### Elastic constant C11 and bulk modulus for a set of crystals of three elements

The elastic constant C11 and bulk modulus of 13 crystals of three elements were computed with MACE-MPA-0 in MACE. The table collects the results.

```
crystal            C11 (GPa)  bulk modulus (GPa)
TaMo3C4 (Pm-3m)       662.02               359.9
VMnC2 (P-6m2)         406.59               284.8
Hf2VN3 (P-3m1)        422.36               264.2
Ti3NbN4 (P4/mmm)      447.35               262.7
Pt4SiGe3 (I4mm)       225.98               159.1
Zn2GaNi3 (P4/mmm)     197.20               145.4
NbSiC2 (P3m1)         237.47               136.3
Zn8AgAu7 (Pm-3m)      116.87               114.2
InAuO2 (R-3m)         144.12               107.6
MnCoSn2 (P6/mmm)      182.98                99.0
Y4Sb2O (I4/mmm)       142.60                77.0
Lu2MgAl (Heusler)      80.38                57.4
SiGe6O8 (F-43m)        66.61                49.4
```

The elastic constant C11 and the bulk modulus tend to rise together. Ti3NbN4 and VMnC2 go against this tendency. The elastic constant C11 of Ti3NbN4 is higher (447.35 GPa against 406.59 GPa), yet its bulk modulus is lower (262.7 GPa against 284.8 GPa). Averaged over the 3 crystals that contain carbon, the elastic constant C11 is 435.36 GPa. The other crystals average 202.65 GPa. The highest elastic constant C11 in the table is that of TaMo3C4, 662.02 GPa. The lowest is that of SiGe6O8, 66.61 GPa.